**Table of minimum direct gaps for crystals of space group R-3m**

For 12 crystals of space group R-3m I ran HSE06 calculations in the unnamed code. The table shows the resulting minimum direct gaps. For the structures I used PBEsol relaxations done in advance, with a different method from the one used here. I didn't compute the mean atomic mass. It is simply worked out from the formula.

```
crystal      minimum direct gap (eV)  mean atomic mass (u)
Cs4TiGeCl12                    3.671                  59.9
Mg6ZnO7                        5.376                  23.1
Cs4ZrGeCl12                    3.967                  62.3
NaSbSe2                        1.428                  75.7
YSc2Al2N5                      2.553                  30.3
Si3Ge2                         1.566                  45.9
NaInSe2                        2.143                  73.9
ZnPb6Te7                       0.899                 157.3
Sn2SeS                         0.148                  87.1
Mg3Zn2O5                       4.723                  28.4
SiC4                           3.964                  15.2
HfSn3O8                        3.371                  55.2
```

The minimum direct gap and the mean atomic mass run against each other fairly well: a larger minimum direct gap mostly means a lower mean atomic mass, with some exceptions. One case that doesn't fit is Cs4ZrGeCl12 compared with YSc2Al2N5. The minimum direct gap of Cs4ZrGeCl12 is 3.967 eV and that of YSc2Al2N5 is 2.553 eV, but the mean atomic mass of Cs4ZrGeCl12 (62.3 u) is higher than the 30.3 u of YSc2Al2N5. A further case is Cs4TiGeCl12 against Si3Ge2. Although Cs4TiGeCl12 has the larger minimum direct gap (3.671 eV vs. 1.566 eV), the mean atomic mass of Cs4TiGeCl12 is higher than that of Si3Ge2, 59.9 u vs. 45.9 u.